# Films with (110) faces: ionisation energy, minimum direct gap and electron affinity

Here we give the ionisation energy, minimum direct gap and electron affinity of 15 films with (110) faces. The values come from HSE06@PBE calculations in GPAW. The structures used here come from an earlier relaxation with PBEsol.

| crystal | crystal structure | film | ionisation energy (eV) | minimum direct gap (eV) | electron affinity (eV) |
|---|---|---|---|---|---|
| GaP(110) | zinc blende | 11.5 Å | 5.750 | 2.4 | 3.970 |
| GaAgTe2(110) | I-42d | 8.9 Å | 5.612 | 2.1 | 3.683 |
| GaAlAs2(110) | Pmn2_1 | 10.8 Å | 5.232 | 1.6 | 3.749 |
| AlAs(110) | zinc blende | 18.1 Å | 5.741 | 2.2 | 4.175 |
| ZnS(110) | zinc blende | 5.7 Å | 6.810 | 3.6 | 3.370 |
| AlN(110) | zinc blende | 9.3 Å | 6.638 | 4.2 | 2.759 |
| Na2HF(110) | P4/mmm | 4.7 Å | 5.452 | 5.0 | 0.710 |
| TaGaO4(110) | I4_1/amd | 6.8 Å | 8.799 | 4.9 | 3.995 |
| YAl2N3(110) | Cmc2_1 | 5.0 Å | 4.224 | 2.7 | 1.545 |
| BaSrTe2(110) | – | 10 Å, Sr at the surface | 4.810 | 2.6 | 2.416 |
| AlP(110) | – | 10 Å, P at the surface | 6.199 | 2.0 | 4.516 |
| LiI(110) | rock salt | 10.5 Å | 6.279 | 4.5 | 1.817 |
| HfNF(110) | half-Heusler | 16.3 Å | 5.784 | 4.6 | 1.435 |
| CdSe(110) | zinc blende | 12.9 Å | 6.224 | 1.9 | 4.310 |
| CdTe(110) | zinc blende | 9.1 Å | 5.688 | 2.1 | 3.550 |

The minimum direct gap is largest for Na2HF(110) (5.0 eV) and smallest for GaAlAs2(110) (1.6 eV). As a rule, the minimum direct gap is smaller where the electron affinity is larger. The rule does not always hold. Among the departures from this tendency is TaGaO4(110). Its electron affinity of 3.995 eV exceeds the 2.416 eV of BaSrTe2(110), whereas its minimum direct gap (4.9 eV) is larger than the 2.6 eV found for BaSrTe2(110). GaP(110) and TaGaO4(110) are close in electron affinity, with 3.970 eV and 3.995 eV. In minimum direct gap they are far apart, at 2.4 eV and 4.9 eV.